Formation energy and volume per atom results for crystals of four elements

The following formation energy and volume per atom values were obtained from GPAW 26.7.0 calculations with PBEsol. The set comprised 12 crystals of four elements. The mean atomic mass listed was obtained from the formula of each crystal.

```
crystal             formation energy (eV/atom)  mean atomic mass (u)  volume per atom (Å³)
Si5Ge8Sn6C (Pm)                          0.201                    72                  24.1
NiCu2Ag3Sn2 (Amm2)                       0.023                    93                  15.9
ZnCd2Te2Se (Imm2)                       −0.432                   104                  29.7
YCu2SiGe (I4mm)                         −0.613                    63                  15.9
CaZnGaPt (R3m)                          −0.618                    93                  20.4
CoPd2PtSi4 (Pm)                         −0.647                    72                  13.9
TaNbCN (Cm)                             −0.828                    75                  10.9
FeRuBi2O6 (C2/m)                        −0.987                    67                  12.2
TaNbAs2O8 (Pm)                          −1.973                    46                  12.7
NaTi2BiO6 (P4mm)                        −2.473                    42                  12.2
HfTi2GeO8 (Pm)                          −2.753                    40                  17.0
Ba2ZrTiO6 (Pmm2)                        −3.276                    51                  13.8
```

Crystals with a higher formation energy generally had a higher mean atomic mass as well. Against the tendency, Si5Ge8Sn6C shows a higher formation energy than CaZnGaPt (0.201 eV/atom vs. −0.618 eV/atom), while its mean atomic mass is lower (72 u vs. 93 u).